# Computed volume per atom, formation energy and density of crystals of 5 elements

We calculated volume per atom, formation energy and density for 16 crystals of 5 elements. The method was PET-OMAD-S+D3(BJ) and the program was UPET. The results are collected in the table below. One column needs no calculation at all. The mean atomic mass comes straight from the chemical formula.

\begin{tabular}{lrrrrr}
\hline
crystal & structure & mean atomic mass (u) & volume per atom (Å³) & formation energy (eV/atom) & density (g/cm³) \\
\hline
Zn3CdHg2Te3Se3 & P31m & 111 & 27.191 & -0.252 & 6.8 \\
Zn3Cd2HgTe3Se3 & P31m & 103 & 27.128 & -0.297 & 6.3 \\
AlGa3In2Sb2As4 & C2 & 84 & 25.577 & -0.132 & 5.5 \\
Al3GaSbAs2P & Pm & 57 & 22.854 & -0.268 & 4.1 \\
CaMgAlAgS4 & I-4 & 41 & 22.532 & -1.270 & 3.0 \\
Al3GaIn2As3P3 & Cm & 58 & 22.526 & -0.304 & 4.3 \\
AlGa7In4As6P6 & P1 & 67 & 22.430 & -0.231 & 5.0 \\
W2Mo2Te5SeS2 & Pm & 112 & 20.886 & -0.398 & 8.9 \\
WMoTe2SeS & Pmn2\_1 & 108 & 20.258 & -0.479 & 8.8 \\
ZnCu2SnSe2S2 & P1 & 67 & 20.249 & -0.420 & 5.5 \\
Al4B4SbAsP6 & Imm2 & 33 & 16.288 & -0.098 & 3.4 \\
AlGa3B4Sb4N4 & P-6m2 & 51 & 16.009 & 0.533 & 5.3 \\
AlGa3B4As4N4 & P-6m2 & 40 & 15.015 & 0.100 & 4.4 \\
AlGa3B4P4N4 & P-6m2 & 29 & 13.957 & -0.171 & 3.4 \\
Zn4SiGeSn2N8 & P1 & 44 & 11.807 & -0.414 & 6.3 \\
Sc2AlGaB2N6 & Cm & 24 & 9.833 & -1.171 & 4.1 \\
\hline
\end{tabular}

For the volume per atom, the two ends of the range are Zn3CdHg2Te3Se3 and Sc2AlGaB2N6. Zn3CdHg2Te3Se3 sits at the top with 27.191 Å³, and Sc2AlGaB2N6 sits at the bottom with 9.833 Å³. Compare the columns for mean atomic mass and volume per atom. Where the mean atomic mass is higher, the volume per atom is mostly larger too. The tendency does not hold everywhere. Take WMoTe2SeS and Al3GaSbAs2P. The mean atomic mass of WMoTe2SeS is 108 u and that of Al3GaSbAs2P is 57 u, so WMoTe2SeS has the higher mean atomic mass. Even so, the volume per atom of WMoTe2SeS is smaller than that of Al3GaSbAs2P, 20.258 Å³ compared with 22.854 Å³. Down the group, the volume per atom increases at every step: AlGa3B4P4N4 13.957 Å³, AlGa3B4As4N4 15.015 Å³, AlGa3B4Sb4N4 16.009 Å³. Averaged over the 5 crystals that contain nitrogen, the volume per atom is 13.324 Å³. Averaged over all other crystals, it is 22.538 Å³.